Bromine-doped crystals, substitution energy, change in volume per atom and distance to the site's neighbours

The table below gives substitution energy, change in volume per atom and distance to the site's neighbours for 15 bromine-doped crystals, all calculated with PBEsol using the unnamed code.

| crystal | crystal structure | defect | substitution energy (eV) | change in volume (%) | mean distance to neighbours (Å) |
|---|---|---|---|---|---|
| Hf5Te4 | I4/m | Br-doped, cell of 27 atoms | 0.62 | -0.9 | 2.85 |
| Mg4TeS3 | Pm | Br-doped, cell of 32 atoms | 0.45 | -0.6 | 2.78 |
| CdSe | rock salt | Br-doped, cell of 32 atoms | -0.87 | 1.0 | 2.93 |
| PdS | P4_2/m | Br-doped, cell of 32 atoms | 0.83 | 1.6 | 2.47 |
| InCuSe2 | I-42d | Br-doped, cell of 32 atoms | 0.72 | 1.7 | 2.75 |
| GeSnSeS3 | P1 | Br-doped, cell of 36 atoms | 0.38 | 1.9 | 2.70 |
| Sn3Te2Se | P-3m1 | Br-doped, cell of 24 atoms | 0.32 | 2.1 | 3.13 |
| HfNb3O6 | R-3 | Br-doped, cell of 40 atoms | 4.76 | 2.1 | 2.62 |
| Ag2HgSnSe2S2 | C2 | Br-doped, cell of 32 atoms | 0.08 | 2.2 | 2.87 |
| ZnSnP2 | I-42d | Br-doped, cell of 32 atoms | 0.95 | 2.4 | 2.77 |
| Hg2SeS | P3m1 | Br-doped, cell of 32 atoms | -0.24 | 2.5 | 2.94 |
| In2Cu2SeS3 | C2 | Br-doped, cell of 32 atoms | 1.00 | 2.6 | 2.75 |
| CuAsS | Pnma | Br-doped, cell of 24 atoms | 0.76 | 2.8 | 2.60 |
| HfC | rock salt | Br-doped, cell of 32 atoms | 2.43 | 3.7 | 2.52 |
| PbO2 | P4_2/mnm | Br-doped, cell of 24 atoms | 1.30 | 6.2 | 2.68 |

As a rule, the larger the distance to the site's neighbours, the lower the substitution energy, although the trend is not strict. Br-doped HfNb3O6 does not fit the trend. Compared with Br-doped PdS, its distance to the site's neighbours is larger (2.62 Å against 2.47 Å), while its substitution energy is higher (4.76 eV against 0.83 eV). Of all entries, Br-doped HfNb3O6 has the highest substitution energy, at 4.76 eV, and Br-doped CdSe has the lowest, at -0.87 eV.